Each row of the table is one of 8 crystals of four elements. The columns give the mean nearest-neighbour distance, electronic permittivity, bulk modulus and Debye temperature from PBEsol calculations. VASP was used for all of them.

| crystal | mean nearest-neighbour distance (Å) | electronic relative permittivity | bulk modulus (GPa) | elastic Debye temperature (K) |
|---|---|---|---|---|
| Sr4H4Br3Cl (I4mm) | 2.694 | 4.0 | 39 | 280 |
| Y2AlGaO6 (R3) | 1.967 | 4.4 | 151 | 581 |
| ZnCdC2N4 (R-3m) | 1.492 | 4.8 | 108 | 339 |
| SrMgFeH6 (F-43m) | 1.775 | 5.4 | 64 | 406 |
| AlGaCu2O4 (Pnnm) | 1.874 | 5.8 | 175 | 537 |
| Ba2BiAsO6 (Fm-3m) | 2.128 | 5.9 | 140 | 407 |
| Zn2InPN4 (I-4) | 1.817 | 6.0 | 175 | 551 |
| Sc2AlInN4 (Cm) | 2.155 | 8.7 | 211 | 734 |

Crystals with a higher bulk modulus mostly have a higher Debye temperature as well. This is a tendency, not a strict rule. AlGaCu2O4 and Y2AlGaO6 do not fit the tendency. AlGaCu2O4 has a higher bulk modulus (175 GPa, against 151 GPa for Y2AlGaO6). Its Debye temperature is lower all the same (537 K, against 581 K). The highest bulk modulus in the table is that of Sc2AlInN4. The lowest is that of Sr4H4Br3Cl.